# Mean nearest-neighbour distance and layer spacing computed for sheets that contain tellurium

For this table I ran VASP with PBE+D3(BJ) on 8 sheets that contain tellurium and took their mean nearest-neighbour distance and layer spacing from the output.

```
crystal                         form  mean nearest-neighbour distance (Å)  layer spacing (Å)
Ni2TeSe                     2 layers                                 2.37               6.22
ZrPtTeSe3                   2 layers                                 2.59               6.22
ScVTe10                     2 layers                                 2.83               7.17
Bi2TeSeS                    2 layers                                 2.90               9.57
GaSb3Te4Se2                 2 layers                                 2.85               9.72
ScBiTe2S                    2 layers                                 2.87               9.84
LaScTe3                     2 layers                                 2.88              10.60
BiSbTe2S     turned 180°, Te over Te                                 2.96              10.78
```

As far as I can see, mean nearest-neighbour distance and layer spacing tend to rise together here. I'd point out Bi2TeSeS and ScBiTe2S as a counterexample. Bi2TeSeS has a mean nearest-neighbour distance of 2.90 Å and ScBiTe2S one of 2.87 Å, while their layer spacings are 9.57 Å and 9.84 Å, so the layer spacing of Bi2TeSeS is smaller. Although ScVTe10 and GaSb3Te4Se2 are about level in mean nearest-neighbour distance, at 2.83 Å and 2.85 Å, they are well apart in layer spacing, at 7.17 Å and 9.72 Å. I get the largest mean nearest-neighbour distance for BiSbTe2S (2.96 Å) and the smallest mean nearest-neighbour distance for Ni2TeSe (2.37 Å).